Table of Fermi velocity, mean nearest-neighbour distance and density of states near the Fermi level for elemental crystals

These are my HSE06 results from the unnamed code for 8 elemental crystals, listing the Fermi velocity, mean nearest-neighbour distance and density of states near the Fermi level of each.

| crystal | structure | mean Fermi velocity (×10⁵ m/s) | mean nearest-neighbour distance (Å) | DOS within 0.2 eV of the Fermi level (states/eV per atom) |
|---|---|---|---|---|
| Cu | hcp | 13.007 | 2.5554 | 0.25 |
| Mo | Fddd | 5.940 | 2.6242 | 0.53 |
| Ir | I4/mmm | 10.065 | 2.6330 | 0.71 |
| Pt | bcc | 9.081 | 2.7071 | 0.73 |
| Pt | I4/mmm | 8.151 | 2.7100 | 0.88 |
| Ir | hcp | 6.764 | 2.6966 | 0.92 |
| Nb | hcp | 5.641 | 2.8523 | 1.07 |
| Rh | hcp | 4.977 | 2.6695 | 1.28 |

Nb has the largest mean nearest-neighbour distance in the table at 2.8523 Å, and Cu has the smallest mean nearest-neighbour distance at 2.5554 Å. In general, the density of states near the Fermi level and the mean nearest-neighbour distance go up together here. Where the density of states near the Fermi level is higher, the mean nearest-neighbour distance tends to be larger too. One case that doesn't fit is Rh compared with Pt (I4/mmm). The density of states near the Fermi level of Rh is 1.28 states/eV per atom and that of Pt (I4/mmm) is 0.88 states/eV per atom, but the mean nearest-neighbour distance of Rh (2.6695 Å) is smaller than the 2.7100 Å of Pt (I4/mmm).